### Crystals that contain germanium: effective hole mass and minimum direct gap

For 10 crystals that contain germanium, the table reports the effective hole mass and minimum direct gap. These are calculated values: VASP was used with PBE throughout. Some of these crystals exist only on paper, and calculations of this kind do not show which of them can be made.

| crystal | hole mass (mₑ) | minimum direct gap (eV) |
|---|---|---|
| CsGeBr3 (cubic perovskite) | 0.08 | 0.78 |
| ZrGeSn2O8 (I-4) | 3.11 | 1.95 |
| MgGePN (P3m1) | 0.33 | 1.79 |
| Ca2GeO4 (Pbam) | 1.97 | 2.81 |
| Mg4HfGeO8 (P3m1) | 3.11 | 3.38 |
| TiGeSn2O8 (Cmm2) | 1.61 | 1.86 |
| HfGe2SnO8 (P-4m2) | 1.28 | 0.81 |
| Zr2SiGeO8 (I-4m2) | 2.80 | 4.71 |
| ZrHfSiGeO8 (Cm) | 4.55 | 3.81 |
| Hf3GeO8 (Pmmm) | 2.08 | 1.47 |

As a general tendency, the effective hole mass is larger where the minimum direct gap is larger. Compare TiGeSn2O8 with Hf3GeO8. Although TiGeSn2O8 has the larger minimum direct gap (1.86 eV, against 1.47 eV for Hf3GeO8), its effective hole mass of 1.61 mₑ is smaller than the 2.08 mₑ of Hf3GeO8.

Among the crystals, 3 contain zirconium. Their mean effective hole mass is 3.49 mₑ, compared with 1.49 mₑ for the others. The effective hole mass ranges from 0.08 mₑ for CsGeBr3 to 4.55 mₑ for ZrHfSiGeO8.